With PBE0@PBE in GPAW 26.7.0, the band gaps were calculated for 12 crystals that contain gold. The table collects the results. For the crystal structures, a prior relaxation with PBE was used. The mean atomic mass is not a result of the calculations. It follows directly from the chemical formula.

```
crystal,structure,mean atomic mass (u),band gap (eV)
NaAuF4,I4/mcm,49.3,4.887
NbAu3Se3S,R3m,119.1,1.884
KAuC2N2,R-3,48.0,4.594
Li5AuCl6,R3,37.0,4.739
Cs2Au2Br3Cl3,Fmm2,100.6,1.949
RbAuC2N2,R-3,55.7,5.065
Cs2Au2I3Cl3,Fmm2,114.7,2.303
YTl2AuCl6,Fm-3m,90.7,4.157
Na2YAuCl6,Fm-3m,54.5,3.864
Cs2YAuCl6,Fm-3m,76.4,4.200
NaAuC2N2,R-3,45.3,3.276
AuBS2,I-42d,68.0,3.025
```

Of all entries, RbAuC2N2 has the largest band gap (5.065 eV) and NbAu3Se3S the smallest (1.884 eV). On the whole, band gap and mean atomic mass move in opposite directions: where the band gap is larger, the mean atomic mass tends to be lower. Against this tendency, RbAuC2N2 has a larger band gap than NaAuC2N2 (5.065 eV against 3.276 eV) but a higher mean atomic mass (55.7 u against 45.3 u). In the comparison of YTl2AuCl6 with AuBS2, the tendency breaks down as well. The band gap is larger for YTl2AuCl6 (4.157 eV) than for AuBS2 (3.025 eV), but the mean atomic mass of YTl2AuCl6, 90.7 u, is higher than the 68.0 u found for AuBS2. The 3 crystals that contain caesium have a mean band gap of 2.817 eV. For the others, the mean is 3.943 eV. In the series NaAuC2N2 3.276 eV, KAuC2N2 4.594 eV, RbAuC2N2 5.065 eV, only one element changes, moving down its group, and the band gap rises step by step.